### Calculated maximum shift of a host atom and outward shift of the neighbours of point defects in crystals that contain cadmium

The following 15 point defects in crystals that contain cadmium were calculated with r2SCAN, using the unnamed code. For each crystal the table shows the maximum shift of a host atom and outward shift of the neighbours.

| crystal | crystal structure | defect | max. shift of a host atom (Å) | mean outward shift of neighbours (Å) |
|---|---|---|---|---|
| HgCdTe2 | P3m1 | Te-on-Cd antisite, cell of 36 atoms | 0.3 | 0.191 |
| MgCdSe2 | R3m | Se-on-Mg antisite, cell of 28 atoms | 0.2 | 0.113 |
| GaInCdSe4 | I-4 | In-on-Cd antisite, cell of 35 atoms | 0.1 | 0.050 |
| MnCdSe2 | Cm | Mn vacancy, cell of 31 atoms | 0.2 | 0.045 |
| Na2SrCdSb2 | Pmc2_1 | Cd vacancy, cell of 23 atoms | 0.3 | 0.018 |
| NaCdSb | Pnma | Cd-on-Na antisite, cell of 24 atoms | 0.2 | -0.009 |
| Mg4ZnCdO6 | Pm | O vacancy (next to 5 Mg and 1 Zn), cell of 23 atoms | 0.5 | -0.017 |
| AlCd2AgTe4 | Pmm2 | Te vacancy (next to 2 Al and 2 Cd), cell of 31 atoms | 1.0 | -0.134 |
| MgCd2Hg3S6 | Cm | Hg vacancy (site 1 of 2), cell of 35 atoms | 0.2 | -0.137 |
| Al4CdP4Se | R3m | P vacancy (site 2 of 4), cell of 39 atoms | 0.3 | -0.139 |
| CdHgTeSe | P3m1 | Hg vacancy, cell of 35 atoms | 0.3 | -0.147 |
| Mg2ZnCdTe4 | Cm | Te vacancy (next to 1 Cd, 2 Mg and 1 Zn), cell of 31 atoms | 1.4 | -0.158 |
| CdHg2Se3 | P3m1 | Hg vacancy (site 1 of 2), cell of 23 atoms | 0.2 | -0.202 |
| Zn2CdSe3 | P6_3mc | Cd vacancy, cell of 47 atoms | 0.2 | -0.235 |
| Zn2CdTe3 | P3m1 | Cd vacancy, cell of 23 atoms | 0.3 | -0.242 |

Looking at the outward shift of the neighbours column, the largest value is 0.191 Å for the Te-on-Cd antisite in HgCdTe2 and the smallest is -0.242 Å for the Cd vacancy in Zn2CdTe3. The outward shift of the neighbours and the maximum shift of a host atom do not appear to be related in any clear way for these crystals. The mean outward shift of the neighbours is -0.163 Å for the 4 crystals that contain zinc and -0.032 Å for all others.